The table lists density and mean nearest-neighbour distance for 14 crystals of space group Amm2 that contain phosphorus, calculated with PET-OMAD-S in UPET.

```
crystal	density (g/cm³)	mean nearest-neighbour distance (Å)
Li5PS4Cl2	2.0	2.22
Al4As3P	3.4	2.42
Al2GaInP4	3.5	2.38
K4Ag2AsP	3.5	2.90
Al2Ga2AsP3	3.6	2.37
AlGa2SbP4	4.1	2.38
Al2Ga2As3P	4.2	2.41
Al3GaSb3P	4.3	2.52
PtPN3	5.6	1.70
WPN3	6.4	1.71
Sc3Ir2RuP3	8.9	2.50
Au4SiPbP4	9.6	2.34
Au2PbSbP	10.0	2.49
W3Mo3B2P2	12.2	2.28
```

Density and mean nearest-neighbour distance are not clearly related in these data. Mean density: 3.9 g/cm³ for the 6 crystals that contain aluminium, 7.3 g/cm³ for the rest. The highest density belongs to W3Mo3B2P2 (12.2 g/cm³), the lowest to Li5PS4Cl2 (2.0 g/cm³).